### Minimum optical phonon frequency, density and volume per atom of crystals of two elements

For 11 crystals of two elements, the table gives minimum optical phonon frequency, density and volume per atom. The values come from PET-OMat-S+D3(BJ) calculations that I run in UPET.

```
crystal  structure  min. optical phonon at Γ (cm⁻¹)  density (g/cm³)  volume per atom (Å³)
BaSe3       P4/mbm                           -89.74            5.789                 26.84
Mg3As2       Pn-3m                           -61.46            3.217                 22.99
HgTe        P3_221                            27.28            8.952                 30.44
BaBr2         Pnma                            28.49            4.829                 34.06
HgO           C2/c                            54.52           10.597                 16.97
CuCl2         C2/m                            82.84            3.541                 21.02
SnSe2    CdI2 type                           118.55            5.954                 25.72
HfS2     CdI2 type                           140.36            6.247                 21.50
WSi2        P6_422                           145.50           10.067                 13.20
Mg3P2        P-3m1                           169.64            2.392                 18.73
CrSi2       P6_422                           217.81            5.227                 11.45
```

I see a tendency for the minimum optical phonon frequency to be lower in crystals whose volume per atom is larger. Against this tendency, HfS2 has a larger volume per atom than HgO (21.50 Å³ against 16.97 Å³) and yet a higher minimum optical phonon frequency (140.36 cm⁻¹ against 54.52 cm⁻¹). The minimum optical phonon frequency is highest for CrSi2, at 217.81 cm⁻¹, and lowest for BaSe3, at -89.74 cm⁻¹. The negative values in the table mark imaginary frequencies, and an imaginary frequency shows that the structure isn't stable in this form.